The band gaps given here for 15 crystals of space group Cm that contain nitrogen were obtained by calculation, with HSE06 as the method and VASP as the code. Before these calculations, the crystal structures had been relaxed with a different method, PBEsol. Unlike the other columns, the mean atomic mass comes from the formula of each crystal rather than from the calculations. It should be kept in mind that these results do not show whether the crystals can all be made, as some are purely theoretical.

```
crystal	mean atomic mass (u)	band gap (eV)
In6PN5	65.83	0.000
HfGeN2O	59.03	4.024
GaInN2	53.14	1.742
YSc2In3N6	50.61	2.159
Sc2AlGaIn2N6	41.69	2.954
YSc2Ga3N6	39.34	2.142
AlGa5N6	38.30	3.596
ZrTiN2O	36.62	2.346
HfZnAl4N6	36.32	4.638
ScGaN2	35.67	2.972
YAl2GaN4	33.58	3.393
YSc2AlN4	32.73	1.384
Sc2Al3Ga2N7	29.17	3.397
Sc5AlN6	27.98	1.785
ScAlN2	24.99	1.659
```

Within this set of crystals, the mean atomic mass does not depend on the band gap in any evident manner. The largest band gap in this set belongs to HfZnAl4N6 (4.638 eV), and the smallest band gap belongs to In6PN5 (0.000 eV). If the crystals that contain indium are taken separately, their 4 values of band gap average 1.714 eV, whereas the others average 2.849 eV.